**Table of electron affinity and band gap for films that contain tellurium**

The table below lists the electron affinity and band gap of 15 films that contain tellurium, all calculated with PBEsol in Quantum ESPRESSO.

```
crystal             crystal structure                    film  electron affinity (eV)  band gap (eV)
Zn5TeSe4(100)                   I-4m2                   8.1 Å                    3.75          1.597
MgZn2Te2Se(100)                  Imm2                   8.5 Å                    3.47          1.980
Ge4TeSeS2(010)                     Cm                   5.9 Å                    4.24          0.583
SnPbTeS(11-20)                    R3m                   4.3 Å                    3.49          1.195
Cd5TeSe2S2(100)                 I-4m2                   4.3 Å                    3.80          1.582
Cd3Te2S(10-10)                      –  12 Å, S at the surface                    4.51          1.001
ZnCdTe2(11-20)                    R3m                   6.6 Å                    3.71          1.519
Zn2TeS(11-20)                     R3m                   6.1 Å                    3.79          1.723
Si2Te3O10(001)                      –  9 Å, Si at the surface                    3.16          3.276
Hg5Te4Se(010)                      Cm                   6.8 Å                    4.25          0.706
Zn5Te3Se2(11-20)                  R3m                   8.4 Å                    3.59          1.744
CdHg4Te5(11-20)                   R3m                   6.9 Å                    4.11          0.843
Sb4Te5Se(010)                      Cm                   4.2 Å                    3.61          1.221
Cd2Pb3Te2S3(11-20)                R3m                   4.2 Å                    3.25          1.744
Ge3Sn2Te3S2(010)                   Cm                   6.2 Å                    4.22          0.302
```

The band gap and the electron affinity broadly move in opposite directions here, with a larger band gap typically paired with a smaller electron affinity. One exception to this is Zn2TeS(11-20), which has a larger band gap than SnPbTeS(11-20) (1.723 eV against 1.195 eV), yet its electron affinity of 3.79 eV is larger than the 3.49 eV of SnPbTeS(11-20). Of all the crystals in the table, Si2Te3O10(001) has the largest band gap at 3.276 eV, while Ge3Sn2Te3S2(010) has the smallest at 0.302 eV.